# Computed work function and energy above the bulk for a set of sheets that contain vanadium

We report the work function and energy above the bulk of 8 sheets that contain vanadium. Every value results from a calculation with r2SCAN+D3(BJ) in GPAW.

```json
[
  {"crystal": "VTe2", "form": "4 layers", "work function (eV)": 5.01, "energy above the bulk (J/m²)": 0.46},
  {"crystal": "VSe2", "form": "2 layers", "work function (eV)": 5.18, "energy above the bulk (J/m²)": 0.48},
  {"crystal": "VS2", "form": "4 layers", "work function (eV)": 5.63, "energy above the bulk (J/m²)": 0.52},
  {"crystal": "VSbS4", "form": "3 layers", "work function (eV)": 5.77, "energy above the bulk (J/m²)": 0.33},
  {"crystal": "VSnSe4", "form": "2 layers", "work function (eV)": 5.87, "energy above the bulk (J/m²)": 0.36},
  {"crystal": "VSn2Se6", "form": "single layer", "work function (eV)": 5.98, "energy above the bulk (J/m²)": 0.33},
  {"crystal": "VWS4", "form": "single layer", "work function (eV)": 5.99, "energy above the bulk (J/m²)": 0.49},
  {"crystal": "VMoS4", "form": "2 layers", "work function (eV)": 6.15, "energy above the bulk (J/m²)": 0.50}
]
```

For the 3 entries that contain selenium, the average energy above the bulk comes to 0.39 J/m², while the remaining entries average 0.46 J/m². The entries do not reveal a consistent dependence of the work function on the energy above the bulk.